### Table of density and volume per atom for crystals with the fcc structure

For 9 crystals with the fcc structure, we report the density and volume per atom as obtained from calculations with PBE+D3(BJ), run in VASP.

| crystal | density (g/cm³) | volume per atom (Å³) |
|---|---|---|
| Rb | 1.65 | 86.07 |
| Ba | 3.77 | 60.46 |
| Ca | 1.66 | 40.20 |
| Hf | 13.65 | 21.72 |
| Ta | 16.43 | 18.29 |
| Nb | 8.56 | 18.02 |
| Re | 21.02 | 14.71 |
| Ir | 22.49 | 14.19 |
| Cu | 9.30 | 11.34 |

The volume per atom is largest for Rb, with 86.07 Å³, and smallest for Cu, with 11.34 Å³. Across the table, crystals with a higher density tend to have a smaller volume per atom, although the trend is not strict. An example that runs the other way is Hf, whose density of 13.65 g/cm³ is higher than the 8.56 g/cm³ of Nb, while its volume per atom, 21.72 Å³, is larger than the 18.02 Å³ found for Nb. Although the atoms of Hf take up more room than those of Nb, Hf has the higher density. Density is the mean atomic mass divided by the volume per atom, and the mean atomic mass of Hf, 178.5 u, is larger than the 92.9 u of Nb, which is enough to explain the result. Rb and Ca have nearly the same density, 1.65 g/cm³ and 1.66 g/cm³, but clearly different volumes per atom, 86.07 Å³ and 40.20 Å³.